Calculated maximum atomic spin moment and maximum gap near the Fermi level for point defects in crystals that contain aluminium

Below are the calculated maximum atomic spin moment and maximum gap near the Fermi level of 6 point defects in crystals that contain aluminium. The calculations used r2SCAN+D3(BJ) as implemented in GPAW 26.7.0. Before these calculations, all structures were relaxed with PBEsol.

| crystal | crystal structure | defect | max. spin moment of an atom (μB) | max. gap near the Fermi level (eV) |
|---|---|---|---|---|
| Al2AsP | R3m | As vacancy, +4.5% biaxial strain in the (0001) plane, cell of 27 atoms | 0.067 | 1.249 |
| Al2SeS | – | 12.5% Cd, sheet | 0.095 | 1.599 |
| Al3InO6 | R3 | Cd-doped, cell of 40 atoms | 0.085 | 3.874 |
| AlGaInN3 | P3m1 | In vacancy (site 2 of 2), cell of 35 atoms | 0.291 | 0.332 |
| AlH3 | Pnnm | 8.33% Ge | 0.164 | 2.068 |
| LiAlO2 | R-3m | Pb-doped, −0.75% biaxial strain in the (0001) plane, cell of 28 atoms | 0.264 | 3.246 |

The maximum gap near the Fermi level and the maximum atomic spin moment vary largely independently of one another across the table.